Calculated lattice parameter c, bulk modulus and shear modulus of crystals of space group C2/m that contain bromine

The table below lists the lattice parameter c, bulk modulus and shear modulus of 8 crystals of space group C2/m that contain bromine, all calculated with PET-OMat-S+D3(BJ) in UPET 0.3.1.

```
crystal     c (Å)  bulk modulus (GPa)  shear modulus (GPa)
Mg2SnBr6    6.287                  17                 9.39
GaAgBr4     6.935                  21                 9.12
CaCdBr4     7.077                  17                 8.23
GaAuBr4     7.265                  14                 7.34
Bi4AsSe4Br  7.303                  35                17.19
Bi4AsTe4Br  7.567                  41                17.71
NbBiBr8     8.871                  12                 6.02
In2IBr      9.241                  18                 7.97
```

The bulk modulus ranges from 12 GPa for NbBiBr8 up to 41 GPa for Bi4AsTe4Br. On the whole, the bulk modulus rises along with the shear modulus: where the shear modulus is higher, the bulk modulus is usually higher too. Not every pair follows the trend. Compare Mg2SnBr6 and In2IBr: the shear modulus is 9.39 GPa for Mg2SnBr6 and 7.97 GPa for In2IBr, while the bulk modulus is 17 GPa and 18 GPa, so here the bulk modulus is lower for the crystal whose shear modulus is higher.